# Formation energy, elastic constant C11 and Debye temperature in crystals of space group P4/mmm

Listed here are 15 crystals of space group P4/mmm with their formation energy, elastic constant C11 and Debye temperature, as calculated with SevenNet-0 in SevenNet.

```
crystal    formation energy (eV/atom)  C11 (GPa)  elastic Debye temperature (K)
Sc3AlN4                         -1.71     398.99                            813
CaZrAl2O6                       -2.93     359.19                            758
HfTiPC                          -0.77     332.84                            512
BaCaHf2O6                       -3.36     324.81                            476
KYHf2O6                         -3.23     305.99                            475
LaGa2BiO6                       -1.99     271.40                            460
ZrHf2NbN4                       -1.57     415.71                            435
ZrTiPb2O6                       -2.35     261.64                            428
NaPbO2                          -1.18     120.31                            341
TaCo2Ir                         -0.35     336.61                            282
FePt                            -0.23     219.66                            274
ZrHfGe2                         -0.67     146.97                            235
LiAgF2                          -1.78      60.63                            209
Mg6GaSn                         -0.10      54.41                            186
Tl2PBr                          -0.02      51.66                            108
```

The highest Debye temperature in the table belongs to Sc3AlN4 (813 K), the lowest to Tl2PBr (108 K). I see a general tendency for the elastic constant C11 to be higher in crystals whose Debye temperature is higher. The elastic constant C11 of HfTiPC is lower than that of ZrHf2NbN4 (332.84 GPa against 415.71 GPa), even though HfTiPC has the higher Debye temperature (512 K against 435 K). Compare ZrHf2NbN4 and ZrTiPb2O6: similar Debye temperature, 435 K and 428 K, but distinctly different elastic constant C11, 415.71 GPa and 261.64 GPa.